### Table of distance to the site's neighbours and maximum gap near the Fermi level for phosphorus-doped crystals

For 15 phosphorus-doped crystals the calculated distance to the site's neighbours and maximum gap near the Fermi level are given below. The calculations used GFN1-xTB and were run in tblite 0.8.0.

| crystal | crystal structure | defect | mean distance to neighbours (Å) | max. gap near the Fermi level (eV) |
|---|---|---|---|---|
| W4TeS7 | P3m1 | P-doped, cell of 36 atoms | 2.48 | 0.33 |
| WMoS4 | P-6m2 | P-doped, cell of 24 atoms | 2.46 | 0.33 |
| Si3Ge2 | C2/m | P-doped, cell of 30 atoms | 2.42 | 0.41 |
| WMoSe4 | P-6m2 | P-doped, −1.6% biaxial strain in the (0001) plane, cell of 24 atoms | 2.51 | 0.68 |
| WSeS | C2/m | P-doped, cell of 24 atoms | 2.46 | 0.76 |
| W3MoSe2S6 | Pm | P-doped, cell of 24 atoms | 2.49 | 0.91 |
| W3MoSe4S4 | P-6m2 | P-doped, cell of 36 atoms | 2.50 | 0.97 |
| MoS2 | P6_3/mmc | P-doped, +1.5% biaxial strain in the (0001) plane, cell of 24 atoms | 2.54 | 0.99 |
| GeC | P3m1 | P-doped, cell of 30 atoms | 2.33 | 1.49 |
| WSe2 | – | P-doped, sheet, cell of 36 atoms | 2.46 | 1.98 |
| WS2 | – | P-doped, sheet, cell of 36 atoms | 2.45 | 2.26 |
| SiC | P6_3mc | P-doped, +1.2% biaxial strain in the (0001) plane, cell of 32 atoms | 1.88 | 2.27 |
| Si5SnC6 | P31m | P-doped, cell of 36 atoms | 2.23 | 2.47 |
| C | I4/mmm | P-doped, cell of 32 atoms | 1.76 | 4.59 |
| BN | zinc blende | P-doped, cell of 54 atoms | 1.79 | 8.35 |

In most pairs of crystals, the one with the larger maximum gap near the Fermi level has the smaller distance to the site's neighbours. For P-doped MoS2 and P-doped WMoS4 the order is different: P-doped MoS2 has the larger maximum gap near the Fermi level (0.99 eV versus 0.33 eV), while its distance to the site's neighbours (2.54 Å) is larger than that of P-doped WMoS4 (2.46 Å).